## Minimum direct gap and ionisation energy across sheets that contain sulfur

Table entries give the minimum direct gap and ionisation energy for 18 sheets that contain sulfur. These values come from LDA calculations carried out in SIESTA 5.4.2. The structures were not relaxed at the level used here. They were relaxed beforehand with PBE+D3(BJ).

| crystal | form | minimum direct gap (eV) | ionisation energy (eV) |
|---|---|---|---|
| MoSeS | 4 layers | 1.627 | 4.738 |
| NbSeSBr2 | single layer | 1.459 | 5.303 |
| MoS2 | 4 layers | 1.731 | 5.491 |
| W2Se3S | single layer | 1.720 | 5.583 |
| MgAu2SiS4 | 2 layers | 1.796 | 5.614 |
| NbS2Cl2 | single layer | 1.572 | 5.801 |
| W5Se4S6 | single layer | 1.848 | 5.848 |
| Mo3Se2S4 | single layer | 1.702 | 5.910 |
| Mo2SeS3 | single layer | 1.715 | 5.966 |
| W3MoS8 | single layer | 1.867 | 5.991 |
| WMoS4 | single layer | 1.827 | 6.030 |
| Ta2S5 | single layer | 0.224 | 6.076 |
| InS | 2 layers | 1.316 | 6.249 |
| ZrS2 | 2 layers | 1.499 | 6.410 |
| Pd3P2S8 | single layer | 1.802 | 6.431 |
| HfS2 | single layer | 1.870 | 6.525 |
| SnS2 | 3 layers | 1.577 | 6.750 |
| Re3S4Cl | 2 layers | 1.320 | 6.834 |

The ionisation energy ranges from 4.738 eV for MoSeS to 6.834 eV for Re3S4Cl. The minimum direct gap does not follow the ionisation energy in any evident way.